Using UPET with PET-OMat-S, we calculated the Debye temperature, Poisson's ratio and bulk modulus for 8 crystals of two elements. The table shows what came out.

```
crystal	structure	elastic Debye temperature (K)	Poisson's ratio	bulk modulus (GPa)
Cr5Fe	Cmmm	545.0	0.26	185.0
Al5Co	P2/m	471.2	0.31	99.7
VNi2	Immm	465.1	0.32	198.8
Co5Ir3	Cmm2	404.4	0.21	165.6
Ge3C	P-4m2	382.4	0.27	91.6
NiGe	Pnma	352.2	0.33	133.0
Pd3Ir	Cu3Au type	306.2	0.33	191.3
CaIr2	cubic Laves	278.0	0.33	166.2
```

The highest bulk modulus belongs to VNi2 (198.8 GPa). The lowest bulk modulus belongs to Ge3C (91.6 GPa). In this table the Poisson's ratio and the bulk modulus are not related in any clear way.